## How elemental crystals differ in Poisson's ratio, Grüneisen parameter, transverse speed of sound and volume per atom

None of the values below were measured. The Poisson's ratio, Grüneisen parameter, transverse speed of sound and volume per atom of these 18 elemental crystals were calculated with PBEsol in Quantum ESPRESSO 7.5.

| crystal | Poisson's ratio | Grüneisen parameter at 300 K | transverse speed of sound (km/s) | volume per atom (Å³) |
|---|---|---|---|---|
| In (I4/mmm) | 0.452 | 2.488 | 0.8 | 25.48 |
| Pd (hcp) | 0.399 | 2.288 | 1.9 | 14.67 |
| Nb (Fd-3m) | 0.376 | 1.475 | 2.4 | 18.24 |
| Ti (fcc) | 0.354 | 1.082 | 2.8 | 16.69 |
| Zr (fcc) | 0.348 | 1.113 | 2.2 | 22.24 |
| Cu (P6_3/mmc) | 0.344 | 2.071 | 2.5 | 11.28 |
| Si (I4_1/amd) | 0.308 | 1.642 | 4.1 | 15.00 |
| Zr (P6/mmm) | 0.306 | 1.152 | 2.6 | 22.19 |
| Hf (fcc) | 0.303 | 1.228 | 1.9 | 21.62 |
| Ca (fcc) | 0.302 | 1.051 | 2.2 | 40.55 |
| Tc (hcp) | 0.297 | 2.404 | 3.6 | 13.99 |
| Cr (bcc) | 0.296 | 1.580 | 4.2 | 11.14 |
| Ti (P6/mmm) | 0.274 | 1.253 | 3.6 | 16.47 |
| Sr (hcp) | 0.266 | 0.970 | 1.5 | 52.43 |
| Rh (fcc) | 0.251 | 2.286 | 3.8 | 13.53 |
| Y (hcp) | 0.238 | 0.685 | 2.4 | 31.20 |
| Ge (P4_32_12) | 0.185 | 0.610 | 2.8 | 20.42 |
| C (diamond) | 0.077 | 0.753 | 12.2 | 5.63 |

- By and large, the larger the volume per atom, the lower the transverse speed of sound.
- Zr (P6/mmm) and Pd go against this tendency. Zr (P6/mmm) has the larger volume per atom (22.19 Å³ against 14.67 Å³), yet its transverse speed of sound is higher than that of Pd: 2.6 km/s compared with 1.9 km/s.
- Likewise, the volume per atom of Ti (P6/mmm) is larger than that of Cu, 16.47 Å³ compared with 11.28 Å³, and still its transverse speed of sound is higher: 3.6 km/s for Ti (P6/mmm), 2.5 km/s for Cu.
- C tops the list for transverse speed of sound with 12.2 km/s, while In comes last with 0.8 km/s.